### Effective hole mass and effective electron mass of crystals that contain scandium

This table lists the effective hole mass and effective electron mass of 10 crystals that contain scandium, calculated with r2SCAN in VASP 6.6.1.

```
crystal,structure,hole mass (mₑ),electron mass (mₑ)
La2YSc3O9,P3m1,3.974,1.84
ScAl2In3N6,P2/m,0.518,0.20
La2ScTaO7,Cmmm,1.348,1.79
ScAlGa2In4O12,P1,2.157,0.27
ScInN2,R3m,0.915,0.22
Sc2ZnS4,spinel,0.469,0.30
ScAlIn2N4,Cm,1.364,0.21
LaYSc2O6,P-3m1,1.645,0.95
Sc2GeS4,Cccm,0.423,0.51
Y6Sc4GaInN12,C2/m,0.461,0.31
```

Within the present data, the effective hole mass gives little indication of the effective electron mass. La2ScTaO7 and ScAlIn2N4 have nearly the same effective hole mass (1.348 mₑ and 1.364 mₑ) but clearly different values of the effective electron mass (1.79 mₑ and 0.21 mₑ).